Density of states near the Fermi level and Fermi velocity of crystals of two elements

Calculation setup: PBEsol, code FLEUR. The table gives density of states near the Fermi level and Fermi velocity for 9 crystals of two elements. All calculations use structures relaxed previously with r2SCAN. Mean atomic mass is fixed by composition and is listed for reference, not as a result.

| crystal | structure | DOS within 0.2 eV of the Fermi level (states/eV per atom) | mean Fermi velocity (×10⁵ m/s) | mean atomic mass (u) |
|---|---|---|---|---|
| LaZn2 | P6/mmm | 1.1 | 3.13 | 89.89 |
| LaCu2 | P6/mmm | 0.6 | 5.36 | 88.67 |
| CaMg3 | Fm-3m | 0.6 | 6.38 | 28.25 |
| InAu3 | Cu3Au type | 0.3 | 11.42 | 176.43 |
| Ni3Sn | I4/mmm | 0.6 | 3.95 | 73.70 |
| AlRu | CsCl type | 0.8 | 5.63 | 64.03 |
| PtS | rock salt | 0.5 | 10.43 | 113.57 |
| SnSb | CsCl type | 0.6 | 12.78 | 120.23 |
| WN | wurtzite | 0.7 | 3.99 | 98.92 |

The highest density of states near the Fermi level in the table belongs to LaZn2 (1.1 states/eV per atom), the lowest to InAu3 (0.3 states/eV per atom). Sorting by density of states near the Fermi level roughly reverses the order by Fermi velocity, with a higher density of states near the Fermi level usually meaning a lower Fermi velocity. Compare AlRu with Ni3Sn: density of states near the Fermi level 0.8 states/eV per atom against 0.6 states/eV per atom, so AlRu has the higher density of states near the Fermi level. Its Fermi velocity, 5.63 ×10⁵ m/s, is still higher than the 3.95 ×10⁵ m/s of Ni3Sn.